Calculations with PBE in CP2K provided the formation energies of the 8 crystals of space group C2/m collected in the following table. The mean atomic mass given in the table is not a result of the calculations. It follows directly from the chemical formula.

```json
[
  {"crystal": "In4Au6SnBi", "mean atomic mass (u)": 164.1, "formation energy (eV/atom)": -0.056},
  {"crystal": "Hf5CN4", "mean atomic mass (u)": 96.0, "formation energy (eV/atom)": -1.768},
  {"crystal": "Ta5NbC6", "mean atomic mass (u)": 89.1, "formation energy (eV/atom)": -0.694},
  {"crystal": "MoP2", "mean atomic mass (u)": 52.6, "formation energy (eV/atom)": -0.515},
  {"crystal": "Hf2Ti5N7", "mean atomic mass (u)": 49.6, "formation energy (eV/atom)": -1.801},
  {"crystal": "MgZn2Cd2O5", "mean atomic mass (u)": 46.0, "formation energy (eV/atom)": -1.384},
  {"crystal": "YSc5N6", "mean atomic mass (u)": 33.1, "formation energy (eV/atom)": -1.933},
  {"crystal": "Li2TiO3", "mean atomic mass (u)": 18.3, "formation energy (eV/atom)": -2.425}
]
```

The mean atomic mass and the formation energy vary largely in the same direction: a higher mean atomic mass usually coincides with a higher formation energy. One deviation concerns Hf5CN4 and MoP2. The mean atomic mass is higher for Hf5CN4, at 96.0 u against 52.6 u, but the formation energy of Hf5CN4, −1.768 eV/atom, is lower than that of MoP2, −0.515 eV/atom. On average, the formation energy is −1.834 eV/atom for the 3 crystals that contain nitrogen and −1.015 eV/atom for the others.